Below are the elastic constant C11, basal-plane product of resistivity and mean free path and longitudinal speed of sound of 6 crystals of space group P6/mmm that contain boron. The values are results of r2SCAN calculations carried out with the unnamed code.

| crystal | C11 (GPa) | basal-plane product of resistivity and mean free path (×10⁻¹⁶ Ω m²) | longitudinal speed of sound (km/s) |
|---|---|---|---|
| VB2 | 718.8 | 7.945 | 11.095 |
| MoB2 | 625.2 | 5.496 | 8.560 |
| NbB2 | 610.4 | 6.125 | 9.182 |
| MgB2 | 449.9 | 8.629 | 11.012 |
| TaB2 | 622.8 | 5.826 | 6.950 |
| LuB2 | 442.3 | 10.293 | 6.601 |

A higher elastic constant C11 usually goes together with a smaller basal-plane product of resistivity and mean free path in this table. The trend is broken by VB2 and TaB2. With 718.8 GPa, VB2 has a higher elastic constant C11 than TaB2 with 622.8 GPa, but the basal-plane product of resistivity and mean free path of VB2 (7.945 ×10⁻¹⁶ Ω m²) is larger than that of TaB2 (5.826 ×10⁻¹⁶ Ω m²). The basal-plane product of resistivity and mean free path is largest for LuB2 (10.293 ×10⁻¹⁶ Ω m²) and smallest for MoB2 (5.496 ×10⁻¹⁶ Ω m²). For VB2 7.945 ×10⁻¹⁶ Ω m², NbB2 6.125 ×10⁻¹⁶ Ω m², TaB2 5.826 ×10⁻¹⁶ Ω m², where only one element changes down its group, the basal-plane product of resistivity and mean free path becomes smaller at every step.